### Elastic constant C44, density, linear thermal expansion coefficient at 300 K and formation energy of crystals that contain iridium

What follows are the calculated elastic constant C44, density, linear thermal expansion coefficient at 300 K and formation energy of 8 crystals that contain iridium. The method was PET-OMAD-S, and the program was UPET.

| crystal | structure | C44 (GPa) | density (g/cm³) | linear thermal expansion at 300 K (×10⁻⁶/K) | formation energy (eV/atom) |
|---|---|---|---|---|---|
| ZrIrSi3 | I4mm | 38.2 | 7.7 | 15 | -0.6228 |
| LiAl2Ir | Heusler | 102.1 | 7.8 | 11 | -0.7010 |
| LiGa2Ir | Heusler | 81.0 | 10.3 | 14 | -0.4990 |
| LiIn2Ir | Heusler | 70.4 | 10.6 | 14 | -0.3247 |
| Nb3Ir | Pm-3n | 70.1 | 11.7 | 6 | -0.4127 |
| YIr | CsCl type | 59.2 | 12.1 | 9 | -0.7562 |
| LiIr | WC type | 28.5 | 12.6 | 12 | -0.1768 |
| Ir2P | antifluorite | 46.9 | 16.3 | 6 | -0.4500 |

The 4 crystals that contain lithium have a mean linear thermal expansion coefficient at 300 K of 13 ×10⁻⁶/K. The others average 9 ×10⁻⁶/K. In most cases, the crystals with the larger linear thermal expansion coefficient at 300 K show the lower density. LiIn2Ir and LiAl2Ir go against this tendency. LiIn2Ir has the larger linear thermal expansion coefficient at 300 K, 14 ×10⁻⁶/K against 11 ×10⁻⁶/K. Yet its density is higher, 10.6 g/cm³ against 7.8 g/cm³. LiIr and Nb3Ir also go against the trend. LiIr has the larger linear thermal expansion coefficient at 300 K, at 12 ×10⁻⁶/K against 6 ×10⁻⁶/K. Yet its density of 12.6 g/cm³ is higher than the 11.7 g/cm³ of Nb3Ir.